We calculated the minimum direct gaps of 8 crystals of four elements with HSEsol, using VASP, and collected the results in the table below. The crystal structures used here had been relaxed beforehand with PBEsol. The mean atomic mass needs no calculation of this kind, since the formula fixes it.

| crystal | structure | minimum direct gap (eV) | mean atomic mass (u) |
|---|---|---|---|
| CaLi2GeO4 | I-42m | 6.08 | 23.8 |
| YScTa2O8 | P2 | 5.77 | 52.0 |
| Nb2ZnCdS7 | C2 | 1.31 | 53.5 |
| Hf2SiPbO8 | I-4m2 | 3.80 | 60.0 |
| Lu2GaInO6 | R3 | 4.40 | 63.0 |
| Cs4HfTiCl12 | R-3m | 3.70 | 65.7 |
| Cd2HgSeS2 | P3m1 | 0.84 | 94.8 |
| Pb6Te3SeS2 | P31m | 1.37 | 147.4 |

As a rule of thumb for this table, the larger the minimum direct gap, the lower the mean atomic mass, although the trend is not strict. One exception is Lu2GaInO6 compared with Nb2ZnCdS7: Lu2GaInO6 has the larger minimum direct gap of the two (4.40 eV against 1.31 eV), yet its mean atomic mass is higher (63.0 u against 53.5 u).

The largest minimum direct gap in the table belongs to CaLi2GeO4 (6.08 eV), and the smallest to Cd2HgSeS2 (0.84 eV). The 3 crystals that contain sulfur have a mean minimum direct gap of 1.17 eV, compared with 4.75 eV for the others. Calculations of this kind do not show whether all of these crystals can be made, and some of them exist only on paper.